Calculated values of density and elastic constant C13 for 12 crystals of space group P4/mmm are collected in the table. The calculations used PBEsol in the unnamed plane-wave code.

| crystal | density (g/cm³) | C13 (GPa) |
|---|---|---|
| Sc2GaCu | 5.310 | 77 |
| Ag2ClF | 6.455 | 49 |
| NbVC2 | 6.962 | 126 |
| Ba2ScTaO6 | 7.192 | 81 |
| Ti3Al2W | 6.681 | 104 |
| HfNbSiC | 8.871 | 62 |
| NaLaZr2O6 | 5.324 | 106 |
| ZrTi2VN4 | 6.190 | 115 |
| TiTaAl5W | 7.270 | 92 |
| TiTaIr2 | 16.872 | 217 |
| Sc2AlN3 | 4.253 | 126 |
| Li5HfAs2N | 4.753 | 18 |

At the top of the range, TiTaIr2 reaches a density of 16.872 g/cm³. At the bottom stands Sc2AlN3 with 4.253 g/cm³. In this table the density and the elastic constant C13 show no clear relation. A mean density of 10.445 g/cm³ belongs to the 3 crystals that contain tantalum. For the remaining crystals it is 6.089 g/cm³.